For 10 crystals that contain germanium, the effective hole mass and effective electron mass were calculated with GLLB-SC using GPAW, and the results are collected in the table below. Each structure had already been relaxed with PBEsol, and these calculations were performed on the resulting geometries. Mean atomic masses are included for reference. They are fixed by the composition and do not come from the calculations.

| crystal | structure | mean atomic mass (u) | hole mass (mₑ) | electron mass (mₑ) |
|---|---|---|---|---|
| GeSeS | Pc | 61.22 | 0.609 | 0.698 |
| Si2GeN4 | P2_1/m | 26.40 | 1.389 | 0.405 |
| Si3Ge3N8 | R-3m | 29.59 | 0.868 | 0.374 |
| GeSiC2 | P3m1 | 31.18 | 0.549 | 0.333 |
| SiGeSn2O8 | Immm | 38.84 | 1.593 | 0.285 |
| Si3Ge | P3m1 | 39.22 | 0.226 | 0.282 |
| MgGeN2 | I-42d | 31.24 | 0.648 | 0.274 |
| Si2Ge3Sn | Imm2 | 65.46 | 0.113 | 0.268 |
| Ge2BiSbTe5 | Cm | 123.78 | 0.076 | 0.127 |
| CdGeP2 | I-42d | 61.75 | 0.207 | 0.103 |

- The effective hole mass ranges from 0.076 mₑ for Ge2BiSbTe5 up to 1.593 mₑ for SiGeSn2O8.
- On balance, a larger effective hole mass goes with a lower mean atomic mass in this set.
- An exception is SiGeSn2O8 compared with Si3Ge3N8: although the effective hole mass of SiGeSn2O8 is larger (1.593 mₑ against 0.868 mₑ), its mean atomic mass is higher (38.84 u against 29.59 u).